This entry covers 15 crystals that contain rubidium. Their density and band gap were calculated with PBEsol, using VASP. The mean atomic mass is not a calculated result. It follows from the formula.

```
crystal               density (g/cm³)  band gap (eV)  mean atomic mass (u)
RbHg2 (Imma)                    8.162            0.0                 162.2
RbSmTe2 (R-3m)                  5.366            0.0                 122.8
Rb2SnI6 (Fm-3m)                 4.632            0.0                 116.8
Rb2Pd3Te4 (Fddd)                6.081            0.4                 111.2
Rb3W (Fm-3m)                    4.492            0.0                 110.1
Rb4TiPtBr12 (P-3m1)             4.441            1.3                  85.8
Rb2SnBr4Cl2 (I4/mmm)            3.942            1.3                  75.6
Rb4AsF (R-3m)                   3.492            0.0                  72.6
Rb6BrCl5 (Cmmm)                 3.536            4.4                  64.2
Rb3AgCl4 (Pm-3m)                3.385            1.8                  63.3
Rb2InAgCl6 (Fm-3m)              3.681            0.8                  60.6
Cs5Rb6NaO12 (Pmm2)              4.204            1.4                  58.0
CsRb3O4 (C2)                    4.151            1.8                  56.7
Rb2Cu3S4 (Fmmm)                 3.895            0.0                  54.4
Rb4AlGa3O8 (P-4m2)              4.144            2.8                  44.1
```

A higher density usually goes with a higher mean atomic mass here. This is a tendency, not a strict rule. CsRb3O4 and Rb4AsF do not fit the tendency. The density is 4.151 g/cm³ for CsRb3O4 and 3.492 g/cm³ for Rb4AsF. The mean atomic mass is 56.7 u for CsRb3O4 and 72.6 u for Rb4AsF, so the mean atomic mass of CsRb3O4 is lower. Rb4AsF is the less dense of the two, even with heavier atoms. Its volume per atom is 34.543 Å³, while that of CsRb3O4 is 22.670 Å³. As density is mean atomic mass divided by volume per atom, the volume difference decides it. Split the table into the 4 crystals that contain chlorine and the rest. The mean density is 3.636 g/cm³ for the first group and 4.824 g/cm³ for the second.